Using SCAN as implemented in VASP 6.6.1, the formation energy, density and volume per atom were calculated for 12 crystals that contain arsenic. The results are shown below.

| crystal | formation energy (eV/atom) | density (g/cm³) | volume per atom (Å³) |
|---|---|---|---|
| CaNbAsO6 (P312) | -2.45 | 4.473 | 12.534 |
| NbPbAsO6 (P312) | -1.93 | 6.372 | 13.639 |
| ZrAs (rock salt) | -1.22 | 6.840 | 20.169 |
| Ag6SbAsO8 (P23) | -0.70 | 6.806 | 14.821 |
| Al4SbAs2P (Pm) | -0.49 | 3.593 | 23.712 |
| TiVAs (P4/nmm) | -0.49 | 6.128 | 15.693 |
| Al3SbAsP (P3m1) | -0.45 | 3.556 | 24.020 |
| Mo2AsP (Pmm2) | -0.45 | 8.199 | 15.078 |
| GaIn3SbAs3 (Pm) | -0.24 | 5.572 | 28.338 |
| GaInSbAs (Pmm2) | -0.21 | 5.554 | 28.494 |
| B5As4P (R3m) | -0.17 | 4.833 | 13.218 |
| In4BAsP4 (Imm2) | -0.09 | 4.864 | 22.836 |

Comparing the formation energy and the density column, we find no clear trend between them. The density ranges from 3.556 g/cm³ for Al3SbAsP up to 8.199 g/cm³ for Mo2AsP.